Minimum direct gap, effective electron mass and formation energy across crystals that contain aluminium

The table below lists the minimum direct gap, effective electron mass and formation energy of 8 crystals that contain aluminium, calculated with PBE in CP2K 2026.2. Keep in mind that the mean atomic mass is taken from the formula and is not an output of the calculations.

```
crystal            minimum direct gap (eV)  electron mass (mₑ)  mean atomic mass (u)  formation energy (eV/atom)
YAlO3 (R3m)                           3.89               0.409                 32.78                       −3.18
Al2SnO5 (P-1)                         2.45               0.345                 31.58                       −2.32
Al5InWO12 (P1)                        3.06               2.962                 32.92                       −2.54
ScAlGa4N6 (P3m1)                      2.20               0.211                 36.24                       −0.82
Al2SnO5 (Pnma)                        2.46               0.357                 31.58                       −2.30
Al4Ga3As3P4 (R3m)                     1.14               0.113                 47.55                       −0.52
LaLu2AlO6 (P3m1)                      2.93               0.477                 61.18                       −3.03
Al4SbAsP2 (R3m)                       0.56               0.347                 45.82                       −0.45
```

Al4SbAsP2 has the highest formation energy in the set, at −0.45 eV/atom, while the lowest formation energy belongs to YAlO3, at −3.18 eV/atom. On the whole, the higher the formation energy, the smaller the minimum direct gap. Compare Al5InWO12 and LaLu2AlO6. The formation energy of Al5InWO12 (−2.54 eV/atom) is higher than that of LaLu2AlO6 (−3.03 eV/atom), but the minimum direct gap of Al5InWO12 (3.06 eV) is larger than that of LaLu2AlO6 (2.93 eV). Mean formation energy: −2.67 eV/atom for the 5 crystals that contain oxygen, −0.60 eV/atom for all others.